The minimum direct gaps shown in the table for 16 crystals that contain germanium are not measured but computed, using PBEsol+D3 as implemented in GPAW. The structures used here were not relaxed with the same method but had been relaxed beforehand with PBEsol. The mean atomic mass given in the table is not a result of the calculations but follows directly from the chemical formula.

\begin{tabular}{lrr}
\hline
crystal & minimum direct gap (eV) & mean atomic mass (u) \\
\hline
Si2GeSnO8 (Immm) & 2.5 & 31.3 \\
SiGeO4 (P2\_12\_12) & 3.3 & 27.5 \\
Ge2SiN4 (P2\_1/m) & 3.0 & 32.8 \\
Si2GeO6 (C222) & 4.7 & 25.0 \\
Si2GeN4 (Imma) & 1.8 & 26.4 \\
MgGeAs2 (Pna2\_1) & 0.8 & 61.7 \\
Na2ZnGeO4 (C222\_1) & 2.8 & 31.0 \\
Si2GeSnO8 (Cmm2) & 2.4 & 31.3 \\
Si3GeO8 (Immm) & 3.6 & 23.7 \\
SiGeO4 (Cmmm) & 3.0 & 27.5 \\
SiGeO4 (P-42\_1m) & 3.0 & 27.5 \\
In2Ge2O7 (C2/m) & 2.0 & 44.3 \\
SiGe5N8 (R-3m) & 2.1 & 35.9 \\
GeC (wurtzite) & 3.0 & 42.3 \\
SiGeO4 (P2\_1) & 4.2 & 27.5 \\
Si3GeO8 (C2) & 4.9 & 23.7 \\
\hline
\end{tabular}

On the whole, the minimum direct gap and the mean atomic mass move in opposite directions: where the minimum direct gap is larger, the mean atomic mass is mostly lower, with some exceptions. A counterexample is provided by Ge2SiN4, whose minimum direct gap of 3.0 eV is larger than the 1.8 eV of Si2GeN4, while its mean atomic mass (32.8 u) is nevertheless higher than the 26.4 u of Si2GeN4. The 11 crystals that contain oxygen have a mean minimum direct gap of 3.3 eV, compared with 2.1 eV for the remaining ones. Si3GeO8 (C2) stands out with a minimum direct gap of 4.9 eV, the largest in the table, while the minimum direct gap of MgGeAs2, at 0.8 eV, is the smallest.